### Density, net spin moment per atom and volume per atom, calculated for crystals of three elements

This table holds calculated density, net spin moment per atom and volume per atom for 9 crystals of three elements. The method was PBE, and the program was VASP 6.6.1.

| crystal | structure | density (g/cm³) | net moment per atom (μB) | volume per atom (Å³) |
|---|---|---|---|---|
| Sm3InN | Pm-3m | 7.67 | 3.4 | 25.1 |
| Tb2BiO2 | I4/mmm | 8.83 | 2.4 | 21.0 |
| GdPtBi | half-Heusler | 11.91 | 2.3 | 26.1 |
| Eu2ZnSe3 | I4/mmm | 6.28 | 2.3 | 26.7 |
| YMn6Sn6 | P6/mmm | 8.11 | 1.0 | 17.8 |
| KCrS2 | R-3m | 3.12 | 0.8 | 20.6 |
| VAl3O6 | R3 | 4.12 | 0.2 | 9.2 |
| LaZnNi2 | P6_3/mmc | 8.02 | 0.0 | 16.6 |
| VCrSe2 | C2/m | 5.99 | 0.0 | 18.1 |

A larger net spin moment per atom tends to go with a larger volume per atom, though not without exceptions. An exception is Sm3InN. Its net spin moment per atom, 3.4 μB, is larger than that of Eu2ZnSe3, 2.3 μB, but its volume per atom, 25.1 Å³, is smaller than the 26.7 Å³ of Eu2ZnSe3.